The table below lists net spin moment per atom, work function and density of states near the Fermi level for 12 films that contain manganese, calculated with PBE in GPAW 26.7.0. Structural relaxation was done separately, with PBEsol, before these runs.

| crystal | crystal structure | film | net moment per atom (μB) | work function (eV) | DOS within 0.2 eV of the Fermi level (states/eV per atom) |
|---|---|---|---|---|---|
| MnAu2(001) | I4/mmm | 4.3 Å | 1.491 | 4.463 | 0.373 |
| MnS2(001) | Pa-3 | 10.9 Å | 0.637 | 4.883 | 0.657 |
| Mn2SiGe(100) | P2_1 | 4.6 Å | 1.143 | 4.362 | 0.661 |
| MnAlGaCo(110) | – | 8 Å, Ga at the surface | 0.761 | 4.722 | 0.777 |
| MnAlGe(100) | P4/nmm | 3.8 Å | 0.989 | 4.430 | 0.807 |
| Mn2AlAu(110) | Pmmm | 6.7 Å | 1.735 | 4.535 | 0.858 |
| MnCo2Ge(110) | Heusler | 6.0 Å | 1.068 | 4.632 | 0.866 |
| Mn2RuGe(100) | Ama2 | 6.1 Å | 1.383 | 4.586 | 1.014 |
| MnRh(110) | – | 8 Å, Mn at the surface | 1.980 | 4.571 | 1.022 |
| MnRh2Re(110) | – | 8 Å, Re at the surface | 0.695 | 5.084 | 1.212 |
| MnW(010) | Cmm2 | 4.2 Å | 0.778 | 4.719 | 1.279 |
| Mn3Sn(0001) | P6_3/mmc | 4.2 Å | 2.073 | 4.386 | 1.328 |

Values of work function range from 4.362 eV for Mn2SiGe(100) to 5.084 eV for MnRh2Re(110). Net spin moment per atom generally runs against work function: crystals whose work function is larger mostly have a smaller net spin moment per atom. MnRh(110) and Mn2SiGe(100) do not fit this pattern. Work function is larger for MnRh(110) (4.571 eV against 4.362 eV), while its net spin moment per atom is larger (1.980 μB against 1.143 μB). For Mn2RuGe(100) and MnRh(110), work function is nearly equal at 4.586 eV and 4.571 eV, while net spin moment per atom differs clearly, 1.383 μB against 1.980 μB.